### Change in volume per atom, maximum gap near the Fermi level, substitution energy and distance to the site's neighbours for a set of arsenic-doped crystals

This table records the change in volume per atom, maximum gap near the Fermi level, substitution energy and distance to the site's neighbours calculated for 9 arsenic-doped crystals. The unnamed code was used with PBEsol throughout.

| crystal | crystal structure | defect | change in volume (%) | max. gap near the Fermi level (eV) | substitution energy (eV) | mean distance to neighbours (Å) |
|---|---|---|---|---|---|---|
| Sr3SiO | Pnma | As-doped, cell of 40 atoms | -0.427 | 0.3 | -1.285 | 3.36 |
| CdS | wurtzite | As-doped, cell of 48 atoms | 0.468 | 0.8 | 2.505 | 2.57 |
| IrSnSe | P2_1/c | As-doped, cell of 36 atoms | -0.755 | 0.4 | 0.726 | 2.56 |
| BiVO4 | I4_1/a | As-doped, cell of 24 atoms | 0.133 | 2.0 | 1.355 | 2.49 |
| BaAl2Se2S2 | Cccm | As-doped, cell of 28 atoms | 0.541 | 2.2 | 2.933 | 2.45 |
| Si2Ge | P3m1 | As-doped, cell of 54 atoms | 0.028 | 0.4 | 0.414 | 2.44 |
| Zn3Ga2Se6 | R3 | As-doped, cell of 33 atoms | -0.446 | 0.9 | 1.728 | 2.40 |
| MgSiO3 | Pnma | As-doped, cell of 40 atoms | 6.300 | 1.8 | 10.704 | 2.30 |
| PbTiO3 | P4mm | As-doped, cell of 40 atoms | 2.598 | 0.8 | 6.809 | 1.93 |

Where the substitution energy was higher, the maximum gap near the Fermi level was usually larger too. One counterexample was As-doped PbTiO3, whose substitution energy of 6.809 eV was higher than that of As-doped BiVO4, at 1.355 eV. Its maximum gap near the Fermi level, 0.8 eV, was nevertheless smaller than the 2.0 eV found for As-doped BiVO4. A further exception was found for As-doped MgSiO3 and As-doped BaAl2Se2S2: As-doped MgSiO3 had the higher substitution energy (10.704 eV against 2.933 eV), yet its maximum gap near the Fermi level was smaller than that of As-doped BaAl2Se2S2 (1.8 eV against 2.2 eV). Of the crystals in the table, As-doped BaAl2Se2S2 had the largest maximum gap near the Fermi level, at 2.2 eV, and As-doped Sr3SiO the smallest, at 0.3 eV.

All defects were taken as neutral, with energies referred to atoms exchanged with the pure elements.